### Calculated mean nearest-neighbour distance and density for crystals of three elements

Here we list mean nearest-neighbour distance and density for 11 crystals of three elements. The calculations used PBE and were run in VASP 6.6.1. PBE usually gives volumes slightly larger than measured ones. So its densities are slightly too low.

| crystal | mean nearest-neighbour distance (Å) | density (g/cm³) |
|---|---|---|
| Y4PTe3 (Pm-3m) | 3.03 | 5.767 |
| Mg3MnTe4 (P-4m2) | 2.78 | 3.949 |
| Zn3Cd3P4 (P-42m) | 2.55 | 5.066 |
| BaNiF4 (Cmc2_1) | 2.11 | 4.959 |
| ZrHf4C5 (I4/mmm) | 2.32 | 11.360 |
| Ta5NbC6 (Cmmm) | 2.23 | 13.175 |
| YbMg2Bi2 (P-3m1) | 3.01 | 7.049 |
| HfPbO3 (Imma) | 2.20 | 10.188 |
| MoSi7C8 (R3m) | 1.90 | 3.733 |
| Al3Ga2N5 (R-3m) | 2.07 | 5.387 |
| Co3PtSi4 (Pm) | 2.30 | 7.957 |

The density does not follow the mean nearest-neighbour distance in any clear way in these data. Among these crystals, the mean nearest-neighbour distance of Y4PTe3 is largest, at 3.03 Å. The mean nearest-neighbour distance of MoSi7C8 is smallest, at 1.90 Å.